Below, 6 films with (001) faces are listed together with their density of states near the Fermi level, maximum atomic spin moment and surface energy. All values were computed in FLEUR MaX-R8.1 with PBEsol.

| crystal | crystal structure | film | DOS within 0.2 eV of the Fermi level (states/eV per atom) | max. spin moment of an atom (μB) | surface energy (J/m²) |
|---|---|---|---|---|---|
| Ni(001) | fcc | 6.9 Å | 1.778 | 0.74 | 2.66 |
| NiPd3(001) | C2/c | 8.8 Å | 1.670 | 0.99 | 1.72 |
| CoO(001) | rock salt | 12.5 Å | 1.533 | 2.55 | 0.56 |
| CoNi(001) | Fd-3m | 3.5 Å | 1.330 | 1.85 | 2.76 |
| Fe(001) | bcc | 12.5 Å | 1.200 | 2.86 | 3.11 |
| FeB(001) | Pnma | 7.9 Å | 0.662 | 1.88 | 3.36 |

No crystal in the table exceeds the surface energy of FeB(001) (3.36 J/m²), and none falls below that of CoO(001) (0.56 J/m²). Density of states near the Fermi level and surface energy are negatively correlated in this set: crystals whose density of states near the Fermi level is higher mostly have a lower surface energy. Compared with CoO(001), Ni(001) combines a higher density of states near the Fermi level (1.778 states/eV per atom versus 1.533 states/eV per atom) with a higher surface energy (2.66 J/m² versus 0.56 J/m²), contrary to the tendency stated above.